**A table of crystals of space group P3m1 with their net spin moments per atom**

The table covers 12 crystals of space group P3m1. Its columns give the net spin moments per atom, computed with LDA (VWN) in FLEUR MaX-R8.1. The geometries come from an earlier relaxation with PBEsol. The mean atomic mass is not a calculated result. It follows directly from the formula.

\begin{tabular}{lrr}
\hline
crystal & net moment per atom (μB) & mean atomic mass (u) \\
\hline
GdScO3 & 1.400 & 50.0 \\
LaGdO3 & 1.400 & 68.8 \\
GdYO3 & 1.400 & 58.8 \\
GdLuO3 & 1.400 & 76.0 \\
EuInCdSb2 & 1.382 & 124.5 \\
Mn3Ni2PtSb3 & 1.333 & 93.6 \\
Co5Ni2Cu & 1.135 & 59.4 \\
InCoAgPd3 & 0.319 & 100.1 \\
Ce2YScO6 & 0.200 & 51.0 \\
Co2Pt2SiGe & 0.143 & 101.5 \\
Al3CoRh4 & 0.121 & 68.9 \\
TiCo6Si3Ge3 & 0.000 & 54.1 \\
\hline
\end{tabular}

GdLuO3 has a net spin moment per atom of 1.400 μB, and EuInCdSb2 one of 1.382 μB. That is nearly the same. Yet the mean atomic mass is 76.0 u for GdLuO3 and 124.5 u for EuInCdSb2. The net spin moment per atom says little about the mean atomic mass here. The two do not follow each other in any clear way. For the 5 crystals that contain cobalt, the net spin moment per atom averages 0.344 μB. For all the others it averages 1.216 μB.